We run UPET with PET-MAD-S 1.6 on 10 crystals of space group I4/mmm and report their calculated volume per atom and minimum optical phonon frequency in the table.

| crystal | volume per atom (Å³) | min. optical phonon at Γ (cm⁻¹) |
|---|---|---|
| MoSi2 | 13.3 | 271.75 |
| Cs2CdSnBr2Cl4 | 33.4 | -34.11 |
| Ta2S5 | 33.8 | -89.95 |
| Zr3In | 22.4 | 119.40 |
| Ge5Te3S2 | 24.3 | -148.04 |
| Ta3Pd2 | 16.7 | 101.73 |
| K2MgCl2F2 | 23.3 | -45.50 |
| LaCo2Si2 | 16.0 | 135.84 |
| InCuSn | 21.1 | -59.71 |
| TaW2 | 16.5 | 141.83 |

Where the volume per atom is larger, the minimum optical phonon frequency is usually lower. One exception involves Cs2CdSnBr2Cl4 and InCuSn. The volume per atom of Cs2CdSnBr2Cl4 is larger (33.4 Å³ against 21.1 Å³), but its minimum optical phonon frequency is higher (-34.11 cm⁻¹ against -59.71 cm⁻¹).

In the table of phonon frequencies, a negative value represents an imaginary frequency. A structure with such a frequency is not stable in this form.